Crystals of two elements, calculated elastic constant C11 and Young's modulus

Calculated values of elastic constant C11 and Young's modulus for 18 crystals of two elements follow. Method: PBEsol. Program: unnamed code.

\begin{tabular}{lrrr}
\hline
crystal & structure & C11 (GPa) & Young's modulus (GPa) \\
\hline
MgAl & R-3m & 85.18 & 64 \\
Mn2P & I4/mcm & 452.23 & 272 \\
NdS & rock salt & 201.10 & 105 \\
InPd7 & Fm-3m & 230.15 & 150 \\
MoPb2 & P6\_222 & 151.89 & 122 \\
Ti5Se4 & I4/m & 146.45 & 132 \\
Gd2C & R-3m & 132.01 & 63 \\
Si11C & P3m1 & 171.11 & 147 \\
Nb7Mo & I4/mmm & 225.30 & 75 \\
V7Ru & I4/mmm & 294.50 & 167 \\
ZrS & rock salt & 355.22 & 164 \\
BaF2 & P-62m & 107.08 & 70 \\
GeS & rock salt & 199.52 & 130 \\
Al2Pt & I4/mmm & 178.52 & 123 \\
Si11Ge & P3m1 & 180.35 & 149 \\
Nb3Sb & Pm-3n & 335.92 & 231 \\
Ta6Nb & R-3 & 291.92 & 177 \\
Na3P & ReO3 type & 40.55 & 17 \\
\hline
\end{tabular}

The highest elastic constant C11 belongs to Mn2P (452.23 GPa), the lowest elastic constant C11 to Na3P (40.55 GPa). A higher elastic constant C11 tends to go with a higher Young's modulus. Nb7Mo is an exception: its elastic constant C11 is higher than that of Ti5Se4 (225.30 GPa against 146.45 GPa), yet its Young's modulus is lower (75 GPa against 132 GPa).